Below are calculated maximum gap near the Fermi level and distance to the site's neighbours for 12 point defects in crystals that contain tin. The method throughout is PBEsol, and the code is GPAW.

```
crystal     crystal structure                             defect  max. gap near the Fermi level (eV)  mean distance to neighbours (Å)
SnO2                        –  Sb-doped, sheet, cell of 36 atoms                                 2.5                           2.0700
Si5SnC6                    Cm                            5.56% B                                 1.7                           2.0082
Si3SnC4                  P3m1         Sb-doped, cell of 32 atoms                                 0.9                           2.1067
GeSn3O8                  Immm          F-doped, cell of 24 atoms                                 0.5                           2.1888
Si4SnC5                  P3m1         Sc-doped, cell of 40 atoms                                 1.2                           2.1144
PtSn2Se5S                   –                      25% In, sheet                                 0.8                           2.7069
SnC               zinc blende         Al-doped, cell of 32 atoms                                 1.0                           2.0528
MgGa2SnAs4              I-42m         Cd-doped, cell of 40 atoms                                 0.3                           2.6097
Si3Ge4Sn                 Pmm2         Al-doped, cell of 32 atoms                                 0.2                           2.4571
Si9Sn                   I-4m2         Sb-doped, cell of 50 atoms                                 0.3                           2.5681
BaSrCa2Sn2             Pmn2_1          Y-doped, cell of 24 atoms                                 0.3                           3.1131
SnS2                 I4_1/amd         Ca-doped, cell of 24 atoms                                 0.9                           2.8062
```

Where the distance to the site's neighbours is larger, the maximum gap near the Fermi level is usually smaller. An exception to watch for is Ca-doped SnS2. Its distance to the site's neighbours of 2.8062 Å is above the 2.4571 Å of Al-doped Si3Ge4Sn, and still its maximum gap near the Fermi level (0.9 eV) is larger than that of Al-doped Si3Ge4Sn (0.2 eV). We see the same kind of break with PtSn2Se5S with 25% In and Sb-doped Si9Sn too. For distance to the site's neighbours, PtSn2Se5S with 25% In has 2.7069 Å and Sb-doped Si9Sn has 2.5681 Å, so the distance to the site's neighbours of PtSn2Se5S with 25% In is larger. For maximum gap near the Fermi level, however, PtSn2Se5S with 25% In has 0.8 eV and Sb-doped Si9Sn has 0.3 eV, which means the maximum gap near the Fermi level of PtSn2Se5S with 25% In is larger. Although Sb-doped SnO2 and Al-doped SnC are close in distance to the site's neighbours (2.0700 Å and 2.0528 Å), they are well apart in maximum gap near the Fermi level (2.5 eV and 1.0 eV).